Listed below are 16 point defects in crystals that contain silicon together with their density of states near the Fermi level, change in volume per atom and distance to the site's neighbours, each obtained from a PBEsol calculation in GPAW.

<table>
<tr><th>crystal</th><th>crystal structure</th><th>defect</th><th>DOS within 0.4 eV of the Fermi level (states/eV per atom)</th><th>change in volume (%)</th><th>mean distance to neighbours (Å)</th></tr>
<tr><td>Si5Ge2C</td><td>Pmm2</td><td>P-doped, cell of 32 atoms</td><td>0.10</td><td>−1.09</td><td>2.129</td></tr>
<tr><td>Si3GeC2</td><td>Cm</td><td>In-doped, cell of 24 atoms</td><td>0.12</td><td>3.35</td><td>2.163</td></tr>
<tr><td>Si3Ge2C</td><td>P3m1</td><td>8.33% Ga, +2.25% biaxial strain in the (0001) plane</td><td>0.12</td><td>0.77</td><td>2.400</td></tr>
<tr><td>Si7C5</td><td>P3m1</td><td>20% H</td><td>0.12</td><td>6.80</td><td>1.120</td></tr>
<tr><td>Si7Sn</td><td>P3m1</td><td>P-doped, cell of 32 atoms</td><td>0.17</td><td>−0.45</td><td>2.370</td></tr>
<tr><td>Si2GeSn</td><td>P3m1</td><td>25% In</td><td>0.18</td><td>4.84</td><td>2.755</td></tr>
<tr><td>SiGePbC</td><td>P3m1</td><td>11.1% Sb</td><td>0.19</td><td>1.77</td><td>2.542</td></tr>
<tr><td>Si5Sn7</td><td>P3m1</td><td>14.3% Al</td><td>0.22</td><td>−3.31</td><td>2.647</td></tr>
<tr><td>WSiGe</td><td>P4/nmm</td><td>As-doped, cell of 24 atoms</td><td>0.22</td><td>0.90</td><td>2.670</td></tr>
<tr><td>Si4Ge3Sn</td><td>P3m1</td><td>25% Al</td><td>0.24</td><td>3.30</td><td>2.469</td></tr>
<tr><td>Si2Ge3Pb</td><td>Imm2</td><td>16.7% As</td><td>0.25</td><td>0.55</td><td>2.587</td></tr>
<tr><td>HfSi2</td><td>Cmcm</td><td>12.5% Ge</td><td>0.26</td><td>1.12</td><td>2.696</td></tr>
<tr><td>Co3NiSi8</td><td>Pm-3m</td><td>Ag-doped, cell of 48 atoms</td><td>0.28</td><td>1.79</td><td>2.498</td></tr>
<tr><td>NiPt3Si4</td><td>Pm</td><td>25% Sb</td><td>0.32</td><td>8.81</td><td>2.748</td></tr>
<tr><td>ZrSi</td><td>Pnma</td><td>12.5% Al, −1.6% biaxial strain in the (001) plane</td><td>0.33</td><td>0.93</td><td>2.715</td></tr>
<tr><td>TiSi2</td><td>Fddd</td><td>Sc-doped, cell of 36 atoms</td><td>0.38</td><td>1.23</td><td>2.711</td></tr>
</table>

The density of states near the Fermi level and the distance to the site's neighbours broadly rise together: entries whose density of states near the Fermi level is higher mostly have a distance to the site's neighbours that is larger too. One departure from the trend involves Ag-doped Co3NiSi8 and Si2GeSn with 25% In. The density of states near the Fermi level is 0.28 states/eV per atom for Ag-doped Co3NiSi8 and 0.18 states/eV per atom for Si2GeSn with 25% In, whereas the distance to the site's neighbours is 2.498 Å and 2.755 Å respectively, so the distance to the site's neighbours of Ag-doped Co3NiSi8 is smaller despite its higher density of states near the Fermi level. The density of states near the Fermi level ranges from 0.10 states/eV per atom for P-doped Si5Ge2C up to 0.38 states/eV per atom for Sc-doped TiSi2. If the table is divided according to whether the crystals contain carbon, the 5 that do have a mean density of states near the Fermi level of 0.13 states/eV per atom and the rest 0.26 states/eV per atom.